### Survey of defect formation energy and maximum gap near the Fermi level across point defects in crystals that contain oxygen

The table below gives the defect formation energy and maximum gap near the Fermi level of 7 point defects in crystals that contain oxygen, calculated with r2SCAN+rVV10 in VASP.

```
crystal    crystal structure                                             defect  defect formation energy (eV)  max. gap near the Fermi level (eV)
Hf2SiSnO8              I-4m2  Sn-on-Hf antisite (8-fold site), cell of 24 atoms                           6.7                               3.353
CrClO                   Pmmn                   O interstitial, cell of 25 atoms                           0.6                               1.531
MgO                rock salt                  Li interstitial, cell of 55 atoms                           5.9                               5.690
GeSnO2                P4/nmm                       Ge vacancy, cell of 31 atoms                           0.8                               0.839
NiH2O2                 P-3m1                        O vacancy, cell of 44 atoms                           3.7                               1.979
CdH2O2                 P-3m1                        H vacancy, cell of 29 atoms                           2.9                               1.868
MoO3                  P2_1/m          O vacancy (site 2 of 3), cell of 31 atoms                           4.9                               1.464
```

The defect formation energy ranges from 0.6 eV for the O interstitial in CrClO up to 6.7 eV for the Sn-on-Hf antisite in Hf2SiSnO8. Crystals with a larger maximum gap near the Fermi level tend, on the whole, to have a higher defect formation energy as well. The H vacancy in CdH2O2 and the O vacancy in MoO3 illustrate an exception: the maximum gap near the Fermi level of the H vacancy in CdH2O2 (1.868 eV) is larger than that of the O vacancy in MoO3 (1.464 eV), but the defect formation energy of the H vacancy in CdH2O2 (2.9 eV) is lower than that of the O vacancy in MoO3 (4.9 eV).

Each defect is neutral, and the energies given correspond to exchange of atoms with the pure elements.